This table gives computed lattice parameter a, maximum zone-centre phonon frequency without LO shift and minimum optical phonon frequency for 8 crystals of space group P3 that contain oxygen. The calculations used SevenNet-0 as implemented in SevenNet. The mean atomic mass column requires no calculation. The formula alone determines it.

```
crystal,a (Å),"max. phonon at Γ, no LO shift (cm⁻¹)",mean atomic mass (u),min. optical phonon at Γ (cm⁻¹)
TiSi2SnO8,5.329,1143,29.23,-31.3
HfSi2SnO8,5.354,1127,40.11,-35.1
Si3SnO8,5.246,1177,27.58,-47.7
Na2PBrO8,5.887,985,23.74,-58.2
HfSiGe2O8,5.410,1086,39.99,-78.0
Na2PIO8,6.038,979,27.65,-79.5
SiGe2SnO8,5.302,1091,35.00,-83.8
WSiGe2O8,5.278,1018,40.43,-121.2
```

At 1177 cm⁻¹, Si3SnO8 shows the highest maximum zone-centre phonon frequency without LO shift of the set. Na2PIO8 shows the lowest, with 979 cm⁻¹. Crystals with a higher maximum zone-centre phonon frequency without LO shift tend to have a smaller lattice parameter a. The trend is not strict. An exception appears for HfSi2SnO8 and WSiGe2O8. Their maximum zone-centre phonon frequencies without LO shift are 1127 cm⁻¹ and 1018 cm⁻¹, so the maximum zone-centre phonon frequency without LO shift of HfSi2SnO8 is higher. Their lattice parameters a are 5.354 Å and 5.278 Å, so the lattice parameter a of HfSi2SnO8 is larger. The 4 crystals that contain tin have a mean maximum zone-centre phonon frequency without LO shift of 1134 cm⁻¹. The remaining crystals average 1017 cm⁻¹.

In the table, imaginary phonon frequencies are listed as negative values. Their presence shows that the structure is unstable as given.